VASP calculations at the rev-vdW-DF2 level were carried out for 9 crystals that contain antimony, and the resulting formation energy and minimum direct gap are tabulated below. No calculation is required for the mean atomic mass, which is determined by the formula.

| crystal | structure | formation energy (eV/atom) | mean atomic mass (u) | minimum direct gap (eV) |
|---|---|---|---|---|
| B5SbN6 | Cm | -0.957 | 21.7 | 3.2 |
| SbSI | Pnma | -0.552 | 93.6 | 1.6 |
| Sb2O3 | Cmcm | -1.206 | 58.3 | 1.4 |
| NbSn2SbO6 | Amm2 | -1.830 | 54.8 | 1.3 |
| Mg2SiSnSb4 | I-4 | -0.074 | 85.3 | 0.6 |
| ScGeSbS4 | R3m | -0.932 | 52.5 | 0.4 |
| Sb2Te2S | Cm | -0.143 | 106.2 | 0.4 |
| BiSbTe2Se | Cm | -0.215 | 133.0 | 0.2 |
| GeBi3SbSe7 | P3m1 | -0.339 | 114.5 | 0.2 |

The mean atomic mass is mostly lower where the minimum direct gap is larger. An exception is formed by SbSI and ScGeSbS4: the minimum direct gap of SbSI (1.6 eV) is larger than that of ScGeSbS4 (0.4 eV), yet its mean atomic mass (93.6 u) is higher than that of ScGeSbS4 (52.5 u).